The following values of shear modulus and volume per atom were calculated for 8 crystals that contain bismuth with PET-OMat-S, using UPET 0.3.1. Unlike the other columns, the mean atomic mass follows directly from the formula.

| crystal | structure | mean atomic mass (u) | shear modulus (GPa) | volume per atom (Å³) |
|---|---|---|---|---|
| Li2MgBi | P4/mmm | 61.79 | 24 | 21.2 |
| Cd2BiAsS6 | P-31m | 70.11 | 14 | 26.0 |
| GaNi6Bi | Pmm2 | 78.86 | 41 | 12.7 |
| Ca3Zn6Bi2As3P | P31m | 79.08 | 21 | 23.3 |
| YCd4BiO4 | P4/mmm | 81.15 | 23 | 19.1 |
| MgSnBiP | I2_12_12_1 | 95.74 | 17 | 31.2 |
| Bi2TeO2 | I4/mmm | 115.51 | 21 | 20.8 |
| GaInBi2 | P3m1 | 150.63 | 15 | 37.2 |

The highest shear modulus in the table belongs to GaNi6Bi, at 41 GPa. The lowest shear modulus belongs to Cd2BiAsS6, at 14 GPa. Where the shear modulus is higher, the volume per atom is usually smaller. The tendency does not hold for Li2MgBi and YCd4BiO4. The shear modulus of Li2MgBi is higher, 24 GPa against 23 GPa, but its volume per atom, 21.2 Å³, is larger than that of YCd4BiO4, 19.1 Å³.